The table lists the calculated lattice parameter b and lattice parameter a of 9 crystals of space group P2/m that contain chlorine. All values were obtained with PET-OMat-S+D3(BJ) in UPET 0.3.1.

```
crystal    b (Å)  a (Å)
MgCdCl4    3.733  6.241
AlCuCl4    3.458  5.743
Al2PBrCl2  3.749  6.648
Lu2PBrCl2  4.374  6.054
ZnCdCl4    3.702  6.219
CaMgCl4    3.842  6.183
Sc2PBrCl2  4.115  6.018
ScAgCl4    3.725  5.786
MgZnCl4    3.590  6.187
```

The largest lattice parameter a in the table is found for Al2PBrCl2, at 6.648 Å, and the smallest for AlCuCl4, at 5.743 Å. When the crystals are compared by lattice parameter a, no consistent trend in the lattice parameter b is observed.